The following table gives calculated values for the formation energy, volume per atom and density of 6 crystals that contain scandium. The calculations were carried out in GPAW with PBEsol.

| crystal | structure | formation energy (eV/atom) | volume per atom (Å³) | density (g/cm³) |
|---|---|---|---|---|
| ScTaGe2O8 | I-4m2 | -2.405 | 11.3 | 6.125 |
| ScNbPb2O6 | P4/mmm | -2.318 | 13.2 | 8.135 |
| ScAlO3 | R32 | -3.270 | 10.1 | 3.953 |
| KLi6Sc | R-3m | 0.197 | 27.5 | 0.950 |
| ScHfGaAu | F-43m | -0.539 | 18.7 | 10.879 |
| ScHfIr4 | F-43m | -0.682 | 16.3 | 16.809 |

Every crystal occupies the same place in the order by volume per atom as in the order by formation energy.